### Computed volume per atom, density, formation energy and density of states near the Fermi level of selected crystals of space group P4/mmm

The table lists the volume per atom, density, formation energy and density of states near the Fermi level of 15 crystals of space group P4/mmm, calculated with BLYP in VASP 6.6.1.

```
crystal  volume per atom (Å³)  density (g/cm³)  formation energy (eV/atom)  DOS within 0.2 eV of the Fermi level (states/eV per atom)
TiNbAl2                  17.1            4.717                       -0.36                                                       0.69
TiAl2Mo                  16.3            5.050                       -0.24                                                       0.80
Ti3Al2W                  16.8            6.293                       -0.31                                                       0.71
TiTaAl2                  17.1            6.883                       -0.32                                                       0.66
Ti3Zn2W                  16.5            7.673                       -0.16                                                       0.90
Zr3HfC4                  13.4            7.759                       -1.02                                                       0.14
Ti3Cu2W                  15.8            7.951                       -0.08                                                       1.25
VMo7                     16.1            9.295                       -0.06                                                       0.63
Ti3Ru2W                  15.7            9.365                       -0.51                                                       0.67
NbMo5                    16.8            9.427                       -0.06                                                       0.63
ZrHfCN                   12.8            9.614                       -1.41                                                       0.25
TaMo7                    16.7           10.578                       -0.07                                                       0.58
TaNbCN                   11.5           10.786                       -0.69                                                       0.44
TaMo5                    16.8           10.869                       -0.09                                                       0.61
HfTa3C4                  11.9           13.393                       -0.76                                                       0.33
```

- The data show a tendency for the density to be lower in crystals whose density of states near the Fermi level is higher.
- The tendency does not hold for TaMo5 relative to Zr3HfC4: with 0.61 states/eV per atom against 0.14 states/eV per atom, TaMo5 has the higher density of states near the Fermi level, but its density of 10.869 g/cm³ is higher than that of Zr3HfC4, 7.759 g/cm³.
- A mean density of states near the Fermi level of 0.24 states/eV per atom is found for the 3 crystals that contain hafnium, against 0.71 states/eV per atom for the rest.